Using VASP 6.6.1, we computed the distance to the site's neighbours, change in volume per atom and maximum atomic spin moment of 8 point defects in crystals that contain copper at the LDA level. The results are listed in the table.

| crystal | crystal structure | defect | mean distance to neighbours (Å) | change in volume (%) | max. spin moment of an atom (μB) |
|---|---|---|---|---|---|
| AlCu | R-3m | Fe-doped, cell of 32 atoms | 2.62 | -0.876 | 0.9 |
| Sr2Cu3Cl2O4 | I4/mmm | Br-doped, cell of 33 atoms | 3.07 | 1.373 | 0.2 |
| Cu2RhMo | P-6m2 | 11.1% Mn | 2.60 | -0.935 | 1.8 |
| Cu2AgSn | P2_1/m | 25% Fe | 2.70 | -1.101 | 1.8 |
| BaYFeCuO5 | P4mm | 20% N | 1.69 | -1.041 | 2.1 |
| CuPt | P3m1 | 16.7% Co | 2.59 | -0.398 | 1.7 |
| Mg4CdCuO6 | P2/m | 8.33% N | 2.11 | 0.372 | 0.6 |
| Sr2CuO4 | I4/mmm | Ni-doped, cell of 35 atoms | 1.87 | -0.411 | 0.2 |

A larger maximum atomic spin moment is, for most of the crystals, accompanied by a smaller change in volume per atom. Comparing Mg4CdCuO6 with 8.33% N and Ni-doped Sr2CuO4 shows a deviation from this behaviour, since Mg4CdCuO6 with 8.33% N combines a larger maximum atomic spin moment (0.6 μB against 0.2 μB) with a change in volume per atom that is larger (0.372 % against -0.411 %).